# Crystals of four elements compared by formation energy, mean nearest-neighbour distance and density

The formation energy, mean nearest-neighbour distance and density shown here were calculated for 10 crystals of four elements with VASP 6.6.1 at the PBE level.

| crystal | structure | formation energy (eV/atom) | mean nearest-neighbour distance (Å) | density (g/cm³) |
|---|---|---|---|---|
| In2CuPS2 | I-4m2 | -0.387 | 2.448 | 4.596 |
| Sr4ScNbSe8 | C2/m | -1.516 | 2.739 | 4.521 |
| Ca2LaNbO6 | P4/mmm | -2.562 | 2.254 | 4.228 |
| MgV2SnO8 | Amm2 | -1.975 | 1.861 | 4.128 |
| Ba3Sr3Ge2S2 | P-4m2 | -0.834 | 3.075 | 3.775 |
| ZnCd2SnO4 | P4mm | -0.944 | 2.163 | 6.301 |
| NaLiP2F12 | R-3m | -2.714 | 1.705 | 2.380 |
| TaNbCS | Imm2 | -0.681 | 2.347 | 9.785 |
| CuAg3Br2Cl2 | R-3m | -0.347 | 2.774 | 5.821 |
| MgHfCu2O4 | P-3m1 | -1.805 | 1.891 | 6.189 |

Ba3Sr3Ge2S2 and NaLiP2F12 mark the two ends of the range in mean nearest-neighbour distance, with 3.075 Å and 1.705 Å. Formation energy and mean nearest-neighbour distance mostly change together, with higher formation energies going along with larger mean nearest-neighbour distances. The trend does not always hold. In2CuPS2 has a higher formation energy than Ba3Sr3Ge2S2 (-0.387 eV/atom against -0.834 eV/atom), yet its mean nearest-neighbour distance is smaller: 2.448 Å compared with 3.075 Å.